Table of band gap, effective electron mass and volume per atom for crystals that contain caesium

For 9 crystals that contain caesium we calculated band gap, effective electron mass and volume per atom with PBE+D3(BJ), using CP2K, and collected the results in the table.

```
crystal     structure  band gap (eV)  electron mass (mₑ)  volume per atom (Å³)
CsRbI2         P4/mmm          3.521                0.31                 45.56
CsRbCl2        P4/mmm          4.899                0.38                 33.39
Cs2LiAgCl4       P4mm          2.581                0.40                 30.29
CsRbSr2Cl6       Amm2          5.300                0.42                 33.03
Cs3KF4          Pm-3m          5.113                0.46                 26.42
CsKH2F4          I422          6.499                0.53                 16.89
CsRbO2           Imm2          1.712                0.56                 24.71
CsCuF2           R-3m          0.475                0.58                 17.73
CsRbGeF6        F-43m          5.965                0.70                 19.59
```

There is a tendency for the volume per atom to be smaller in crystals whose effective electron mass is larger. The tendency does not hold for CsRbGeF6 and CsKH2F4. The effective electron mass of CsRbGeF6 is larger, at 0.70 mₑ against 0.53 mₑ, but its volume per atom is larger: 19.59 Å³ against 16.89 Å³.